The table below gives the Young's modulus and volume per atom of 14 crystals of two elements, calculated with WC in SIESTA.

| crystal | structure | Young's modulus (GPa) | volume per atom (Å³) |
|---|---|---|---|
| HgSe2 | Pa-3 | 30.03 | 25.0 |
| SrS2 | I4/mcm | 78.89 | 23.3 |
| CuAg3 | Cu3Au type | 109.69 | 15.6 |
| ZnTe | zinc blende | 59.55 | 28.8 |
| WSi2 | I4/mmm | 456.23 | 13.5 |
| NbZn3 | Cu3Au type | 216.47 | 14.5 |
| NaGe2 | CdI2 type | 41.42 | 23.8 |
| PdPt3 | Cu3Au type | 177.71 | 14.9 |
| InP | wurtzite | 81.32 | 25.9 |
| Al2Pt | antifluorite | 106.96 | 17.5 |
| SrTe2 | I4/mcm | 51.18 | 33.8 |
| SiC7 | P-43m | 758.70 | 7.0 |
| FeSi | CsCl type | 318.21 | 10.3 |
| RbH | rock salt | 18.87 | 26.1 |

At 33.8 Å³, the volume per atom of SrTe2 is the largest in the table. The volume per atom of SiC7, at 7.0 Å³, is the smallest. On the whole, a higher Young's modulus goes with a smaller volume per atom. One departure from the tendency involves ZnTe and HgSe2. Although ZnTe has the higher Young's modulus of the two, at 59.55 GPa against 30.03 GPa, its volume per atom of 28.8 Å³ is larger than the 25.0 Å³ of HgSe2. InP and NaGe2 likewise break the trend. The Young's modulus of InP is higher, at 81.32 GPa compared with 41.42 GPa, whereas its volume per atom is larger: 25.9 Å³ against 23.8 Å³ for NaGe2.